**Computed mean nearest-neighbour distance and density of crystals of space group P2_1/c**

Calculated with PET-MAD-S 1.6+D3(BJ) in UPET, the mean nearest-neighbour distance and density of 10 crystals of space group P2_1/c are collected in the table below. The column for mean atomic mass is derived from the formula alone.

```json
[
  {"crystal": "PdPtTe4", "mean nearest-neighbour distance (Å)": 2.7427, "mean atomic mass (u)": 135, "density (g/cm³)": 9.2},
  {"crystal": "ZnGeN2", "mean nearest-neighbour distance (Å)": 1.8817, "mean atomic mass (u)": 42, "density (g/cm³)": 5.8},
  {"crystal": "CoP2", "mean nearest-neighbour distance (Å)": 2.1868, "mean atomic mass (u)": 40, "density (g/cm³)": 5.2},
  {"crystal": "NaSb", "mean nearest-neighbour distance (Å)": 3.0204, "mean atomic mass (u)": 72, "density (g/cm³)": 4.2},
  {"crystal": "LiAgF4", "mean nearest-neighbour distance (Å)": 1.9019, "mean atomic mass (u)": 32, "density (g/cm³)": 4.2},
  {"crystal": "Se3Cl2", "mean nearest-neighbour distance (Å)": 2.3083, "mean atomic mass (u)": 62, "density (g/cm³)": 3.9},
  {"crystal": "TeH3CCl3", "mean nearest-neighbour distance (Å)": 1.7535, "mean atomic mass (u)": 31, "density (g/cm³)": 2.8},
  {"crystal": "P2S3", "mean nearest-neighbour distance (Å)": 2.1193, "mean atomic mass (u)": 32, "density (g/cm³)": 2.3},
  {"crystal": "H11C19", "mean nearest-neighbour distance (Å)": 1.1559, "mean atomic mass (u)": 8, "density (g/cm³)": 1.3},
  {"crystal": "H4C5", "mean nearest-neighbour distance (Å)": 1.1198, "mean atomic mass (u)": 7, "density (g/cm³)": 1.3}
]
```

Crystals with a larger mean nearest-neighbour distance mostly have a higher mean atomic mass as well. P2S3 and ZnGeN2 go against this tendency. The mean nearest-neighbour distance of P2S3 is larger (2.1193 Å against 1.8817 Å), but its mean atomic mass is lower (32 u against 42 u). Mean nearest-neighbour distance ranges from 1.1198 Å for H4C5 to 3.0204 Å for NaSb.